**Volumes per atom of crystals of space group Cmcm, calculated values**

For 10 crystals of space group Cmcm, the volumes per atom were computed with PBEsol in the unnamed plane-wave code. The table shows them. The mean atomic mass column comes from the formula, not from the calculations.

| crystal | mean atomic mass (u) | volume per atom (Å³) |
|---|---|---|
| TaSi2 | 79.0 | 14.73 |
| ScZnNi | 56.3 | 14.95 |
| CaSb2 | 94.5 | 27.10 |
| Ga2O3 | 37.5 | 9.25 |
| TiCo2Mo2Si3 | 55.2 | 12.86 |
| SrTe2O6 | 48.8 | 14.07 |
| ScZnPd | 72.3 | 16.67 |
| ScZnPt | 101.8 | 16.74 |
| Ti2W | 93.2 | 16.04 |
| Hf3Ni2Si3 | 92.1 | 14.87 |

Of the crystals in the table, CaSb2 has the largest volume per atom, 27.10 Å³, and Ga2O3 the smallest volume per atom, 9.25 Å³. There is a tendency for the mean atomic mass to be higher in crystals whose volume per atom is larger. An exception is ScZnNi: its volume per atom is larger than that of TaSi2 (14.95 Å³ against 14.73 Å³), yet its mean atomic mass is lower (56.3 u against 79.0 u). ScZnPd and Hf3Ni2Si3 do not fit the tendency either. With 16.67 Å³, the volume per atom of ScZnPd is larger than the 14.87 Å³ of Hf3Ni2Si3, but the mean atomic mass of ScZnPd is lower, at 72.3 u against 92.1 u. Close in volume per atom (14.95 Å³ for ScZnNi, 14.87 Å³ for Hf3Ni2Si3), the two differ clearly in mean atomic mass: 56.3 u and 92.1 u.